Calculations with AM05 in SIESTA give the volume per atom and density of 9 crystals of two elements. The table collects the results. Unlike the other columns, the mean atomic mass requires no calculation. The formula determines it.

| crystal | structure | mean atomic mass (u) | volume per atom (Å³) | density (g/cm³) |
|---|---|---|---|---|
| CuPt | R-3m | 129.31 | 13.3 | 16.15 |
| HfCu | CsCl type | 121.02 | 16.2 | 12.43 |
| AgPd | P4/mmm | 107.15 | 15.5 | 11.45 |
| MnTe | NiAs type | 91.27 | 21.9 | 6.93 |
| BaCl2 | Pnma | 69.41 | 29.3 | 3.93 |
| LiCd | Fd-3m | 59.67 | 18.1 | 5.49 |
| NbO | Pm-3m | 54.45 | 12.3 | 7.36 |
| SiGe | P1 | 50.36 | 19.4 | 4.32 |
| ZrO2 | rutile | 41.07 | 12.8 | 5.34 |

The density reaches its maximum for CuPt and its minimum for BaCl2. The two values are 16.15 g/cm³ and 3.93 g/cm³. On the whole, the mean atomic mass is higher where the density is higher. This is a tendency, not a law. Not every pair follows this. NbO has a density of 7.36 g/cm³, and BaCl2 one of 3.93 g/cm³. The mean atomic mass of NbO is lower, however, at 54.45 u compared with 69.41 u. BaCl2 has the heavier atoms, yet it is the less dense of the two. The reason is the room its atoms occupy. Its volume per atom is 29.3 Å³, against 12.3 Å³ for NbO. Density is mean atomic mass over volume per atom, so the larger volume decides the matter.